Lattice parameters a computed for crystals with the fluorite structure that contain phosphorus

What follows is a table of lattice parameters a for 6 crystals with the fluorite structure that contain phosphorus, computed with PBE in VASP. I should add that the mean atomic mass was not calculated in the runs. You get it from the formula alone.

| crystal | mean atomic mass (u) | a (Å) |
|---|---|---|
| BiP2 | 90.3 | 6.732 |
| CsP2 | 65.0 | 7.489 |
| SnP2 | 60.2 | 6.453 |
| RbP2 | 49.1 | 7.139 |
| GaP2 | 43.9 | 6.043 |
| BP2 | 24.3 | 5.298 |

The lattice parameter a ranges from 5.298 Å for BP2 up to 7.489 Å for CsP2. On the whole, the lattice parameter a goes up with the mean atomic mass: where the mean atomic mass is higher, the lattice parameter a is mostly larger too. The tendency does not hold for BiP2 and CsP2. Although BiP2 has a higher mean atomic mass (90.3 u against 65.0 u), its lattice parameter a (6.732 Å) is smaller than that of CsP2 (7.489 Å).